Calculations with PBEsol in VASP provide the effective hole mass, density and volume per atom of 16 crystals of four elements, which are set out in the table below. Unlike the other columns, the mean atomic mass is not calculated but simply follows from the formula of each crystal.

```json
[
  {"crystal": "Cs2TlBiCl6 (Fm-3m)", "mean atomic mass (u)": 89.19, "hole mass (mₑ)": 0.18, "density (g/cm³)": 4.1, "volume per atom (Å³)": 36.077},
  {"crystal": "ZrTiPb2S6 (Amm2)", "mean atomic mass (u)": 74.59, "hole mass (mₑ)": 0.60, "density (g/cm³)": 5.2, "volume per atom (Å³)": 23.859},
  {"crystal": "Si2GeSnSe8 (P2)", "mean atomic mass (u)": 73.27, "hole mass (mₑ)": 1.50, "density (g/cm³)": 4.1, "volume per atom (Å³)": 29.762},
  {"crystal": "La4SeSO4 (P2/m)", "mean atomic mass (u)": 73.07, "hole mass (mₑ)": 1.21, "density (g/cm³)": 6.2, "volume per atom (Å³)": 19.659},
  {"crystal": "Al3Ga4As6P (I-4m2)", "mean atomic mass (u)": 60.02, "hole mass (mₑ)": 0.17, "density (g/cm³)": 4.4, "volume per atom (Å³)": 22.418},
  {"crystal": "In2CoAg3O6 (C2/m)", "mean atomic mass (u)": 59.01, "hole mass (mₑ)": 1.20, "density (g/cm³)": 7.4, "volume per atom (Å³)": 13.189},
  {"crystal": "Na3CaYSe4 (P-43m)", "mean atomic mass (u)": 57.09, "hole mass (mₑ)": 1.13, "density (g/cm³)": 3.1, "volume per atom (Å³)": 30.253},
  {"crystal": "Mg2GeSn5O8 (Pm)", "mean atomic mass (u)": 52.67, "hole mass (mₑ)": 6.83, "density (g/cm³)": 5.9, "volume per atom (Å³)": 14.873},
  {"crystal": "ScAl3In2N6 (P3m1)", "mean atomic mass (u)": 36.63, "hole mass (mₑ)": 0.58, "density (g/cm³)": 4.8, "volume per atom (Å³)": 12.733},
  {"crystal": "Sc9AlIn2N12 (C2/m)", "mean atomic mass (u)": 34.55, "hole mass (mₑ)": 0.42, "density (g/cm³)": 5.1, "volume per atom (Å³)": 11.199},
  {"crystal": "Li2ZrTeO6 (R3)", "mean atomic mass (u)": 32.87, "hole mass (mₑ)": 2.64, "density (g/cm³)": 5.1, "volume per atom (Å³)": 10.738},
  {"crystal": "MgZnCo4O8 (F-43m)", "mean atomic mass (u)": 32.39, "hole mass (mₑ)": 3.07, "density (g/cm³)": 5.8, "volume per atom (Å³)": 9.338},
  {"crystal": "CaMgSi2P4 (I-4)", "mean atomic mass (u)": 30.56, "hole mass (mₑ)": 0.51, "density (g/cm³)": 2.5, "volume per atom (Å³)": 20.537},
  {"crystal": "Al3GaB2P6 (P31m)", "mean atomic mass (u)": 29.84, "hole mass (mₑ)": 0.40, "density (g/cm³)": 2.9, "volume per atom (Å³)": 17.089},
  {"crystal": "AlGaB4N6 (Pm)", "mean atomic mass (u)": 18.67, "hole mass (mₑ)": 0.81, "density (g/cm³)": 4.1, "volume per atom (Å³)": 7.480},
  {"crystal": "AlB2PN2 (P3m1)", "mean atomic mass (u)": 17.93, "hole mass (mₑ)": 0.37, "density (g/cm³)": 3.1, "volume per atom (Å³)": 9.509}
]
```

Within this set, Cs2TlBiCl6 has the largest volume per atom, at 36.077 Å³, whereas AlGaB4N6 has the smallest volume per atom, at 7.480 Å³. There is a general tendency for the volume per atom to increase along with the mean atomic mass: a higher mean atomic mass usually goes together with a larger volume per atom. In2CoAg3O6 runs against this tendency: its mean atomic mass of 59.01 u is higher than that of CaMgSi2P4 (30.56 u), yet its volume per atom, 13.189 Å³, is smaller than the 20.537 Å³ found for CaMgSi2P4. Averaging the volume per atom separately gives 26.558 Å³ for the 3 crystals that contain selenium and 16.080 Å³ for the rest of the table.